## Table of electron affinity, minimum direct gap, ionisation energy and mean nearest-neighbour distance for single layers

Each row of the table is one of 13 single layers, with its electron affinity, minimum direct gap, ionisation energy and mean nearest-neighbour distance as obtained from LDA calculations in GPAW 26.7.0.

```
crystal   electron affinity (eV)  minimum direct gap (eV)  ionisation energy (eV)  mean nearest-neighbour distance (Å)
BSb                        4.392                    0.304                   4.695                               2.1146
SnTe                       3.597                    0.473                   4.068                               2.8721
BAs                        4.374                    0.723                   5.097                               1.9299
Bi3SbTe6                   4.588                    1.104                   5.407                               3.0140
WTe2                       3.709                    1.269                   4.978                               2.6882
CuCl                       4.166                    1.440                   5.606                               2.3024
CuI                        2.783                    2.040                   4.823                               2.5503
ZnCd3I8                    4.094                    2.206                   6.266                               2.8709
ZnI2                       4.227                    2.244                   6.099                               2.7824
TiO2                       5.842                    2.953                   8.642                               1.9469
CdBr2                      3.982                    3.267                   7.250                               2.7326
ZnCd3Cl8                   3.898                    4.005                   7.903                               2.5114
Mg3ICl5                    2.363                    4.950                   7.313                               2.5087
```

The largest minimum direct gap in the table belongs to Mg3ICl5 (4.950 eV), and the smallest to BSb (0.304 eV). The ionisation energy mostly follows the minimum direct gap, so that a larger minimum direct gap tends to come with a higher ionisation energy. Bi3SbTe6 and CuI are one counterexample. The minimum direct gap of CuI (2.040 eV) is larger than that of Bi3SbTe6 (1.104 eV), but the ionisation energy of CuI (4.823 eV) is lower than that of Bi3SbTe6 (5.407 eV). Another case that does not follow the tendency is Mg3ICl5 compared with TiO2. With 4.950 eV, Mg3ICl5 has the larger minimum direct gap of the two, against 2.953 eV for TiO2, but its ionisation energy of 7.313 eV is lower than the 8.642 eV found for TiO2. If only the 3 crystals that contain chlorine are considered, the mean minimum direct gap is 3.465 eV. The remaining crystals give a mean of 1.658 eV.